### Table of maximum atomic spin moment and volume per atom for crystals with the Heusler structure that contain silicon

The table below lists the maximum atomic spin moment and volume per atom I have calculated so far for 8 crystals with the Heusler structure that contain silicon, using r2SCAN in VASP.

```
crystal	max. spin moment of an atom (μB)	volume per atom (Å³)
MnAg2Si	4.14	16.10
MnNi2Si	3.68	11.36
FeRu2Si	3.19	12.69
MnCo2Si	3.17	10.89
FeCo2Si	3.10	10.98
FeNi2Si	3.01	11.04
CrRu2Si	2.23	12.75
Zn2FeSi	2.18	13.52
```

Among these results, MnCo2Si has the smallest volume per atom (10.89 Å³) and MnAg2Si the largest volume per atom (16.10 Å³). The values of volume per atom do not follow the maximum atomic spin moment in any obvious way.